# Calculated Young's modulus and Debye temperature of crystals of space group I4/mcm

This section turns to 11 crystals of space group I4/mcm, whose Young's modulus and Debye temperature were computed with PET-OMat-S as implemented in UPET and are listed in the table that follows.

```
crystal  Young's modulus (GPa)  elastic Debye temperature (K)
PtPb2                    35.82                          111.7
GaTlTe2                  27.65                          131.9
Mg2Ni                    74.34                          370.6
CoGe2                   169.53                          395.5
Fe5SnB2                 190.95                          459.5
Th2Cu                    48.57                          141.9
KPb2Br5                  18.60                          121.3
Ta2Ni                   190.91                          292.1
CoPb2                    58.46                          162.9
NaGaS2                   35.51                          251.9
In2Ni                    56.47                          198.7
```

On the whole, crystals with a higher Debye temperature also tend to have a higher Young's modulus, although the tendency is not without exceptions. An exception can be seen in GaTlTe2 compared with PtPb2, since GaTlTe2 has a higher Debye temperature (131.9 K as opposed to 111.7 K) but a lower Young's modulus (27.65 GPa as opposed to 35.82 GPa). The 3 crystals that contain lead have a mean Debye temperature of 132.0 K, while the remaining ones have a mean of 280.3 K. Within this set, Fe5SnB2 has the highest Debye temperature, at 459.5 K, whereas PtPb2 has the lowest Debye temperature, at 111.7 K.